Calculated formation energy, band gap and shear modulus for crystals of space group C2/m that contain nitrogen

PBEsol calculations with the unnamed code were performed for 9 crystals of space group C2/m that contain nitrogen, and the resulting formation energy, band gap and shear modulus are given in the table.

| crystal | formation energy (eV/atom) | band gap (eV) | shear modulus (GPa) |
|---|---|---|---|
| YAl4N5 | -1.292 | 1.8 | 128.85 |
| YGa4N5 | -0.450 | 1.5 | 101.15 |
| Sc3In2N5 | -1.132 | 1.4 | 120.88 |
| YSc2In2N5 | -1.090 | 1.4 | 109.05 |
| Sc4AlGaN6 | -1.556 | 0.6 | 142.93 |
| YIn4N5 | -0.245 | 0.4 | 96.67 |
| Zr3Ti4N7 | -1.870 | 0.0 | 170.13 |
| ZrHfTi4N6 | -1.882 | 0.0 | 181.97 |
| TiNb2N3 | -1.432 | 0.0 | 161.99 |

In most cases, the shear modulus is lower where the formation energy is higher. One counterexample is found in TiNb2N3, whose formation energy is higher than that of Sc4AlGaN6 (-1.432 eV/atom against -1.556 eV/atom) while its shear modulus is higher (161.99 GPa against 142.93 GPa).